Point defects in crystals that contain arsenic compared by distance to the site's neighbours, maximum gap near the Fermi level and change in volume per atom

What follows is a table of 7 point defects in crystals that contain arsenic. For each, the distance to the site's neighbours, maximum gap near the Fermi level and change in volume per atom come from calculations with PBEsol, carried out in VASP.

```
crystal      crystal structure                                                               defect  mean distance to neighbours (Å)  max. gap near the Fermi level (eV)  change in volume (%)
AlIn3As2P2                Cmm2                                           Sn-doped, cell of 32 atoms                             2.69                                 0.2                  1.50
Al3As2P                   P3m1                                                             16.7% Sn                             2.67                                 0.6                  4.75
Ag3AsS3                    R3c                                           Pb-doped, cell of 28 atoms                             2.69                                 0.8                  0.80
Mg4AsBr3Cl2              P-62m                                           Te-doped, cell of 30 atoms                             2.81                                 1.4                  1.18
B6AsP5                      Cm                                                             6.67% Si                             2.01                                 0.9                  0.40
OsAs2                     Pnnm  Ir-doped, +0.5% biaxial strain in the (010) plane, cell of 24 atoms                             2.49                                 0.4                 -0.04
Al2Ga3As4P                 R3m                                                              6.25% S                             2.46                                 0.5                 -0.27
```

The maximum gap near the Fermi level does not appear to follow the distance to the site's neighbours in any clear way for this set of crystals. If we separate the 3 crystals that contain aluminium from the rest, the mean maximum gap near the Fermi level comes to 0.4 eV for that group and 0.9 eV for the others. No crystal here exceeds Te-doped Mg4AsBr3Cl2 in maximum gap near the Fermi level, which reaches 1.4 eV, and none falls below Sn-doped AlIn3As2P2, at 0.2 eV.